For 16 crystals that contain manganese, we calculated the band gap on the k-point mesh and net spin moment per atom with r2SCAN, using VASP. The results are collected in the table that follows. The crystal structures used here had been relaxed beforehand with a different method, PBE+U. Zero stands for any gap under 0.1 eV.

| crystal | gap on the k-point mesh (eV) | net moment per atom (μB) |
|---|---|---|
| LiTaMnO4 (P4_322) | 3.24 | 0.00 |
| MnNi7O12 (Im-3) | 0.00 | 0.55 |
| MnAl4FeO8 (I-4m2) | 0.00 | 0.07 |
| Ca2MgMn2O7 (I4/mmm) | 1.06 | 0.00 |
| MnCdGeO5 (C2/c) | 1.09 | 0.38 |
| Li2V3MnO10 (Pm) | 0.28 | 0.25 |
| BaMnF5 (P2_12_12_1) | 1.18 | 0.57 |
| Li3Mn2InO6 (C2/m) | 1.29 | 0.00 |
| MnAl4O7 (C2/c) | 2.83 | 0.00 |
| Ca3Mn2O6 (R-3c) | 1.48 | 0.18 |
| RbMnSbO4 (Pnma) | 1.04 | 0.00 |
| RbZrMnF7 (Cmcm) | 3.84 | 0.50 |
| Rb3K3MnO4 (P6_3mc) | 0.80 | 0.00 |
| Ba3MnCoO6 (R-3c) | 0.00 | 0.36 |
| CsMnCuF6 (C2/c) | 1.04 | 0.00 |
| Lu4Mn3O12 (I4/mmm) | 0.00 | 0.47 |

There is no evident pattern connecting the net spin moment per atom with the band gap on the k-point mesh among these crystals.